Computed values: lattice parameter b, formation energy and mean nearest-neighbour distance of crystals of space group Fmm2 that contain sulfur

Here are 15 crystals of space group Fmm2 that contain sulfur. For each one the table gives the lattice parameter b, formation energy and mean nearest-neighbour distance. These are calculated values, from PET-OMat-S runs in UPET 0.3.1.

| crystal | b (Å) | formation energy (eV/atom) | mean nearest-neighbour distance (Å) |
|---|---|---|---|
| Cs4Sn3S3 | 10.23 | −0.630 | 2.987 |
| Cs4Ge3S3 | 10.49 | −0.573 | 2.859 |
| Tl4SeS3 | 11.42 | −0.237 | 2.825 |
| Cs4Si3S3 | 10.63 | −0.515 | 2.783 |
| Rb2Pt3Se2S2 | 11.22 | −0.692 | 2.699 |
| Na3SbSe2S2 | 10.85 | −0.755 | 2.615 |
| ZnCd3Se2S2 | 8.44 | −0.656 | 2.487 |
| Zn2Cd2Se3S | 8.33 | −0.666 | 2.480 |
| MgZnCd2Se2S2 | 8.37 | −0.827 | 2.476 |
| Cu2HgGeTe2S2 | 8.37 | −0.168 | 2.446 |
| Zn3CdSe2S2 | 8.10 | −0.716 | 2.428 |
| FeAg2SnS4 | 7.89 | −0.254 | 2.383 |
| MnCu2SnSe2S2 | 7.98 | −0.375 | 2.377 |
| FeCu2SnS4 | 7.72 | −0.337 | 2.319 |
| CoCu2SnS4 | 7.67 | −0.326 | 2.303 |

The largest mean nearest-neighbour distance belongs to Cs4Sn3S3, with 2.987 Å. The smallest mean nearest-neighbour distance belongs to CoCu2SnS4, with 2.303 Å. Here lattice parameter b and mean nearest-neighbour distance mostly rise together. A larger lattice parameter b usually comes with a larger mean nearest-neighbour distance.

Rb2Pt3Se2S2 and Cs4Sn3S3 break the pattern. With 11.22 Å against 10.23 Å, Rb2Pt3Se2S2 has the larger lattice parameter b. Its mean nearest-neighbour distance of 2.699 Å is smaller than the 2.987 Å of Cs4Sn3S3. The series Cs4Si3S3 2.783 Å, Cs4Ge3S3 2.859 Å, Cs4Sn3S3 2.987 Å changes one element at a time, down a single group. The mean nearest-neighbour distance grows steadily along it.